**Table of minimum optical phonon frequency and Drude plasma energy: crystals of two elements**

The table lists the minimum optical phonon frequency and Drude plasma energy of 13 crystals of two elements, calculated with PBEsol in the unnamed plane-wave code.

\begin{tabular}{lrrr}
\hline
crystal & structure & min. optical phonon at Γ (cm⁻¹) & Drude plasma energy (eV) \\
\hline
AuPt & R-3m & 68 & 6.91 \\
Nb2W3 & R-3m & 153 & 6.99 \\
RhSn & NiAs type & 147 & 6.12 \\
AlCu3 & Fm-3m & 162 & 9.15 \\
LaPd3 & Cu3Au type & 102 & 4.59 \\
OsO2 & rutile & 154 & 3.43 \\
VMo3 & Fm-3m & 225 & 7.73 \\
Sc3N2 & R-3m & 139 & 3.10 \\
ScTi5 & P-62m & 139 & 2.92 \\
TiAl & P-3m1 & 123 & 4.37 \\
AuPd & P4/mmm & 129 & 6.58 \\
NbN & NiAs type & 176 & 3.49 \\
BeCu2 & cubic Laves & -135 & 8.07 \\
\hline
\end{tabular}

- No clear link between minimum optical phonon frequency and Drude plasma energy appears in these values.
- Nb2W3 and OsO2 have nearly the same minimum optical phonon frequency (153 cm⁻¹, 154 cm⁻¹) but clearly different Drude plasma energies (6.99 eV, 3.43 eV).
- The minimum optical phonon frequency is highest for VMo3, at 225 cm⁻¹, and lowest for BeCu2, at -135 cm⁻¹.

Any negative phonon frequency in the table is an imaginary one, and its presence means that this form of the structure is not stable.